### Table of densities of states near the Fermi level for crystals of space group P-6m2

For 6 crystals of space group P-6m2, the densities of states near the Fermi level were calculated at the WC level using FLEUR. The results are collected in the following table. Structural relaxation was carried out separately, with r2SCAN, prior to these calculations. The mean atomic mass follows from the formula alone and is not computed.

```
crystal    DOS within 0.2 eV of the Fermi level (states/eV per atom)  mean atomic mass (u)
Li6GaCu                                                          0.4                    22
Ti9Nb                                                            1.3                    52
Cu6RhIr                                                          0.9                    85
Nb2W3C2N3                                                        0.3                    80
Sr2NiCuP2                                                        0.4                    60
W2Mo3N5                                                          0.6                    73
```

Plotting the density of states near the Fermi level against the mean atomic mass for these entries gives no recognizable trend. Of all entries, Ti9Nb has the highest density of states near the Fermi level (1.3 states/eV per atom) and Nb2W3C2N3 the lowest (0.3 states/eV per atom).